This table collects vdW-DF-cx results for the band gap and mean nearest-neighbour distance of 7 crystals of space group R3m that contain tellurium. I performed the calculations with VASP 6.6.1. Note on the mass column: these values follow from the formulas and were not computed.

| crystal | band gap (eV) | mean atomic mass (u) | mean nearest-neighbour distance (Å) |
|---|---|---|---|
| CdTe | 0.6 | 120.0 | 2.82 |
| MoTeS | 0.4 | 85.2 | 2.52 |
| Zn2TeS | 0.3 | 72.6 | 2.41 |
| GeSb2Te4 | 0.2 | 118.1 | 2.98 |
| Zn5TeS4 | 0.2 | 58.3 | 2.35 |
| NbTe2 | 0.0 | 116.0 | 2.80 |
| Cd5TeS4 | 0.0 | 81.8 | 2.56 |

As a rule, though not without exceptions, the crystals with a larger mean nearest-neighbour distance are also those whose mean atomic mass is higher. An exception: GeSb2Te4 has a larger mean nearest-neighbour distance than CdTe (2.98 Å against 2.82 Å), yet its mean atomic mass of 118.1 u is lower than the 120.0 u of CdTe.